# Calculated effective hole mass and ionisation energy of sheets that contain selenium

Listed in this table are 8 sheets that contain selenium, together with their effective hole mass and ionisation energy. All values were calculated with PBE using CP2K. Structural relaxation preceded these calculations and was carried out with PBE+D3(BJ).

| crystal | form | hole mass (mₑ) | ionisation energy (eV) |
|---|---|---|---|
| W2Se3S | 2 layers | 1.1 | 5.1 |
| PtSnSe2S2 | 2 layers | 0.5 | 5.3 |
| WSeS | single layer | 0.5 | 5.3 |
| W2SeS3 | single layer | 0.4 | 5.5 |
| HfSn2Se6 | 2 layers | 0.3 | 5.9 |
| ZrHf3Se4S4 | single layer | 0.2 | 5.8 |
| HfSeS | 2 layers | 0.2 | 5.9 |
| ZrHf3Se7S | single layer | 0.2 | 5.7 |

The mean effective hole mass is 0.2 mₑ for the 4 crystals that contain hafnium, as against 0.6 mₑ for the rest of the table. Crystals with a higher ionisation energy tend, on the whole, to have a smaller effective hole mass. An exception is found in HfSn2Se6 and ZrHf3Se7S. The ionisation energy of HfSn2Se6 is higher (5.9 eV against 5.7 eV), but its effective hole mass, at 0.3 mₑ, is larger than that of ZrHf3Se7S, at 0.2 mₑ.